Crystals of space group R3m: computed elastic constant C13, maximum zone-centre phonon frequency without LO shift and Young's modulus

Here are the calculated elastic constant C13, maximum zone-centre phonon frequency without LO shift and Young's modulus for 12 crystals of space group R3m, obtained with PET-OMat-S in UPET 0.3.1.

```
crystal,C13 (GPa),"max. phonon at Γ, no LO shift (cm⁻¹)",Young's modulus (GPa)
Al3B2P5,56.7,706.3,149
Nb4WCN4,241.2,667.4,261
TiCrCN,123.4,665.5,267
Y2ScInN4,81.5,578.0,236
In4AsP2N,36.2,476.7,75
Al7As5P2,35.5,438.7,104
AlGa2In2P5,35.4,430.3,97
V2CoIrSi8,88.4,391.6,162
Zn3Cd5Se7S,31.7,269.3,50
Cd4HgSe4S,30.3,254.7,41
MgMnTe2,25.4,243.9,32
Ga5Bi2Sb3,17.6,204.5,59
```

In most cases, the crystal with the higher Young's modulus also has the higher elastic constant C13. Not every pair follows the tendency. Ga5Bi2Sb3 has a higher Young's modulus than Cd4HgSe4S (59 GPa against 41 GPa), yet its elastic constant C13 of 17.6 GPa is lower than the 30.3 GPa of Cd4HgSe4S. Of the crystals in the table, TiCrCN has the highest Young's modulus, 267 GPa, and MgMnTe2 the lowest Young's modulus, 32 GPa.